Computed band gaps for crystals that contain oxygen

This table lists the band gaps of 7 crystals that contain oxygen, calculated with LAK in VASP 6.6.1. For the structures, we relied on a prior relaxation with PBE. Unlike the other columns, the mean atomic mass is simply worked out from each formula.

```
crystal     structure  band gap (eV)  mean atomic mass (u)
Co2Ni3O5         R-3m           0.68                  37.4
Ba2TaSnO6      P4/mmm           0.00                  67.0
La2AlRuO6      P4/mmm           0.00                  50.2
SrTi2SnO6      P4/mmm           1.99                  39.8
TiTaO4           Cmmm           0.00                  48.8
SiO2            P2_13           5.84                  20.0
Ba2CaTi3O9     P4/mmm           2.30                  40.2
```

In most cases, the crystals with a higher mean atomic mass show a smaller band gap. Compare Ba2CaTi3O9 with Co2Ni3O5. Although the mean atomic mass of Ba2CaTi3O9 is higher (40.2 u against 37.4 u), its band gap is larger, at 2.30 eV against 0.68 eV.